Crystals of space group Cm: refractive index at 193 nm, lattice parameter a and density

Each row is one of 7 crystals of space group Cm. The columns give the refractive index at 193 nm, lattice parameter a and density. These were calculated in VASP with PBEsol.

```
crystal,refractive index at 193 nm,a (Å),density (g/cm³)
LuScC3N6,2.164,13.6573,4.541
ScInC3N6,2.023,13.5920,3.783
YScC3N6,2.021,13.7503,3.302
Ag2HgSnSe2S2,1.981,11.8936,6.142
BaSrBi2O6,1.931,10.4658,7.686
Ag4TeSeS4,1.286,11.9375,6.706
Ag4TeSe3S2,1.185,12.1271,7.176
```

The refractive index at 193 nm is highest for LuScC3N6 (2.164) and lowest for Ag4TeSe3S2 (1.185). Crystals with a higher refractive index at 193 nm mostly have a lower density. The tendency does not hold for LuScC3N6 and YScC3N6. The refractive index at 193 nm of LuScC3N6 is higher (2.164, against 2.021 for YScC3N6). Its density is higher (4.541 g/cm³, against 3.302 g/cm³).